# Calculated formation energy, minimum optical phonon frequency, elastic constant C12 and Young's modulus for crystals of two elements

Listed here are the formation energy, minimum optical phonon frequency, elastic constant C12 and Young's modulus of 11 crystals of two elements. All values were obtained from r2SCAN calculations run in VASP.

| crystal | structure | formation energy (eV/atom) | min. optical phonon at Γ (cm⁻¹) | C12 (GPa) | Young's modulus (GPa) |
|---|---|---|---|---|---|
| ThPb3 | Cu3Au type | −0.33 | 67.8 | 57.0 | 51.6 |
| PdTe | NiAs type | −0.36 | 73.0 | 104.9 | 54.3 |
| CaIn3 | Cu3Au type | −0.40 | 75.4 | 29.4 | 59.0 |
| GeO2 | P3_121 | −1.75 | 120.9 | 25.9 | 65.3 |
| ThPt3 | Cu3Au type | −1.13 | 91.7 | 153.1 | 129.3 |
| YNi2 | cubic Laves | −0.39 | 128.8 | 103.2 | 131.0 |
| ZrMo2 | cubic Laves | −0.14 | 171.5 | 162.9 | 163.5 |
| TaPd | P4/mmm | −0.28 | 126.2 | 110.4 | 210.1 |
| ZrW2 | cubic Laves | −0.14 | 141.1 | 170.0 | 246.6 |
| Ni3Si | Cu3Au type | −0.44 | 211.6 | 181.9 | 301.9 |
| AlN | wurtzite | −1.69 | 249.9 | 139.5 | 331.5 |

The highest elastic constant C12 in the table is found for Ni3Si (181.9 GPa), and the lowest elastic constant C12 for GeO2 (25.9 GPa). Where a crystal has a higher elastic constant C12 than another, its Young's modulus is in most cases higher as well. Exceptions exist, such as ThPb3 compared with GeO2. The elastic constant C12 of ThPb3 (57.0 GPa) is higher than that of GeO2 (25.9 GPa), but its Young's modulus (51.6 GPa) is lower than 65.3 GPa. The same is seen when ThPt3 is compared with TaPd. Although the elastic constant C12 of ThPt3 is higher (153.1 GPa vs. 110.4 GPa), the Young's modulus of ThPt3 is lower, at 129.3 GPa compared with 210.1 GPa for TaPd.